**Computed maximum shift of a host atom and defect formation energy of hydrogen interstitials**

For 12 hydrogen interstitials we computed the maximum shift of a host atom and defect formation energy at the PBEsol level in the unnamed code. The results are given in the following table.

| crystal | crystal structure | defect | max. shift of a host atom (Å) | defect formation energy (eV) |
|---|---|---|---|---|
| Al2AsP | Pmn2_1 | H interstitial, cell of 33 atoms | 0.70 | 1.882 |
| ZnO | R3m | H interstitial, cell of 33 atoms | 0.64 | 1.064 |
| Si5Ge5Pb2 | P3m1 | H interstitial, cell of 37 atoms | 0.57 | 0.728 |
| PbO2 | Pbcn | H interstitial, cell of 25 atoms | 0.22 | -1.536 |
| Ti6AlSiC4 | P-6m2 | H interstitial, cell of 49 atoms | 0.15 | -0.363 |
| Ba2GaSnP | P2_1/m | H interstitial, cell of 31 atoms | 0.14 | 0.128 |
| KMgP | Cmme | H interstitial, −4.5% biaxial strain in the (110) plane, cell of 25 atoms | 0.11 | 1.470 |
| Al3Rh2Ru | P4/mmm | H interstitial, cell of 25 atoms | 0.11 | 0.377 |
| In2Ru | Fddd | H interstitial, cell of 25 atoms | 0.10 | 0.344 |
| Zr5C3N2 | R-3m | H interstitial, cell of 41 atoms | 0.10 | 0.893 |
| Mg2SeS | R3m | H interstitial, cell of 33 atoms | 0.06 | 1.951 |
| TaNbP2 | Cm | H interstitial, cell of 37 atoms | 0.03 | -0.204 |

The maximum shift of a host atom and the defect formation energy appear unrelated in this table, at least in any clear way. Of all the crystals listed, the H interstitial in Mg2SeS has the highest defect formation energy at 1.951 eV, while the H interstitial in PbO2 has the lowest at -1.536 eV. The energies below are for neutral defects, with the pure elements as the reference for atoms added or removed.